For 10 crystals of space group R3m, the formation energy, mean nearest-neighbour distance and Fermi velocity were calculated with PBE, using VASP. The results are gathered in the table below.

| crystal | formation energy (eV/atom) | mean nearest-neighbour distance (Å) | mean Fermi velocity (×10⁵ m/s) |
|---|---|---|---|
| InAgSn | 0.062 | 2.999 | 10.297 |
| SnPbBiSb | 0.139 | 3.209 | 6.479 |
| InAuSb2 | 0.041 | 2.746 | 5.712 |
| NbVCO | -1.212 | 2.102 | 4.314 |
| MnCrTe2 | 0.049 | 2.721 | 3.430 |
| Hg2BiCl | -0.143 | 2.889 | 3.350 |
| GaAgTe2 | -0.206 | 2.682 | 3.252 |
| RuWN | 0.102 | 2.160 | 3.213 |
| Co2PBr | 0.007 | 2.214 | 3.180 |
| Cu2HN | 0.564 | 1.525 | 2.009 |

The formation energy ranges from -1.212 eV/atom for NbVCO to 0.564 eV/atom for Cu2HN. No clear connection between the mean nearest-neighbour distance and the formation energy can be seen among the crystals listed.